**Films that contain nitrogen: density of states near the Fermi level and work function**

For 9 films that contain nitrogen, we calculated the density of states near the Fermi level and work function with RPBE in SIESTA, and the results are gathered in the table below.

```
crystal	crystal structure	film	DOS within 0.2 eV of the Fermi level (states/eV per atom)	work function (eV)
Ti2N(001)	rutile	7.6 Å	0.93	2.49
MoN(101)	–	8 Å, Mo at the surface	0.71	3.82
TiMoN2(11-20)	P-6m2	7.0 Å	0.69	3.09
VN(10-10)	NiAs type	9.5 Å	0.66	3.87
WMo2N3(101)	–	8 Å, W at the surface	0.64	4.50
TiMo2N3(101)	–	8 Å, Ti at the surface	0.56	3.23
VMo2N3(101)	–	8 Å, V at the surface	0.42	3.75
ZrN(001)	rock salt	4.6 Å	0.36	1.74
Ti7C2N5(100)	C2/m	9.4 Å	0.35	2.67
```

We find no clear connection between the density of states near the Fermi level and the work function in these crystals.